We report the lattice parameter a and density of states near the Fermi level of 9 crystals of space group P-3m1 that contain silicon, calculated at the r2SCAN level with VASP.

| crystal | a (Å) | DOS within 0.2 eV of the Fermi level (states/eV per atom) |
|---|---|---|
| SrAl2Si2 | 4.187 | 0.088 |
| Si2C | 3.537 | 0.136 |
| Co2NiSi6 | 3.759 | 0.209 |
| SrSi2Ge2 | 4.388 | 0.219 |
| Ni2RuSi6 | 3.844 | 0.228 |
| Rh3Si2 | 3.970 | 0.230 |
| SrAl2GaSi | 4.164 | 0.292 |
| Co2IrSi6 | 3.819 | 0.292 |
| Ir2RuSi6 | 3.985 | 0.443 |

No clear relationship between the lattice parameter a and the density of states near the Fermi level emerges from this table.